For 11 crystals that contain platinum, the density and Fermi velocity were calculated with LAK using VASP 6.6.1, and the results are given below. The mean atomic mass requires no calculation beyond the formula itself.

| crystal | structure | density (g/cm³) | mean Fermi velocity (×10⁵ m/s) | mean atomic mass (u) |
|---|---|---|---|---|
| AlCu2Pt | R-3m | 10.37 | 6.56 | 87.29 |
| MnNi2Pt | C2/m | 11.30 | 3.66 | 91.85 |
| Ga2Pt | antifluorite | 10.27 | 11.23 | 111.51 |
| NbPtRh2 | P4/mmm | 13.28 | 3.64 | 123.45 |
| In2Pt | antifluorite | 10.17 | 11.47 | 141.57 |
| PtMo | Pmma | 15.44 | 4.37 | 145.52 |
| AlPt3 | Cu3Au type | 16.79 | 3.88 | 153.06 |
| PtSb | rock salt | 11.99 | 12.00 | 158.42 |
| Pt3Rh | Cu3Au type | 18.25 | 3.36 | 172.04 |
| Pt3Sn | Cu3Au type | 17.23 | 3.10 | 175.99 |
| PtIr | R-3m | 21.05 | 4.89 | 193.65 |

The density ranges from 10.17 g/cm³ for In2Pt to 21.05 g/cm³ for PtIr. Crystals with a higher mean atomic mass mostly have a higher density as well, though not without exception. Against this tendency, In2Pt combines a higher mean atomic mass than MnNi2Pt (141.57 u against 91.85 u) with a density that is lower (10.17 g/cm³ against 11.30 g/cm³). The atoms of In2Pt take up more room than those of MnNi2Pt, with 23.12 Å³ against 13.50 Å³ per atom. That is why it is less dense despite its heavier atoms, since density is mean atomic mass over volume per atom. Another counterexample is found in PtSb and PtMo. With 158.42 u, PtSb has a higher mean atomic mass than PtMo with 145.52 u, while its density (11.99 g/cm³) is lower than that of PtMo (15.44 g/cm³). Although PtSb has heavier atoms than PtMo, its density is lower. Its volume per atom of 21.94 Å³, compared with 15.65 Å³ for PtMo, accounts for this, as density equals mean atomic mass over volume per atom.